Below are the maximum atomic spin moment and maximum gap near the Fermi level of 6 point defects in crystals that contain scandium. All values were calculated at the r2SCAN+rVV10 level with VASP. The crystal structures had been relaxed with PBEsol before these calculations.

```
crystal	crystal structure	defect	max. spin moment of an atom (μB)	max. gap near the Fermi level (eV)
ScInN2	R-3m	Pb-doped, −2% biaxial strain in the (0001) plane, cell of 28 atoms	0.199	0.9
ScGaIn2N4	P3m1	Cd-doped, cell of 32 atoms	0.191	1.0
ScAlN2	Cmmm	Al vacancy, +1.6% biaxial strain in the (110) plane, cell of 31 atoms	0.071	1.1
ScAl7N8	Cm	7.14% Hg	0.209	2.7
ScBO3	R-3c	Ge-doped, cell of 40 atoms	0.367	2.7
ScAl3O6	R3	Sc vacancy, cell of 39 atoms	0.494	5.0
```

- The largest maximum atomic spin moment in the table belongs to the Sc vacancy in ScAl3O6 (0.494 μB), and the smallest to the Al vacancy in ScAlN2 (0.071 μB).
- Crystals with a larger maximum atomic spin moment tend to have a larger maximum gap near the Fermi level as well, although the trend is not strict.
- An exception is Pb-doped ScInN2: its maximum atomic spin moment (0.199 μB) is larger than that of the Al vacancy in ScAlN2 (0.071 μB), yet its maximum gap near the Fermi level (0.9 eV) is smaller than that of the Al vacancy in ScAlN2 (1.1 eV).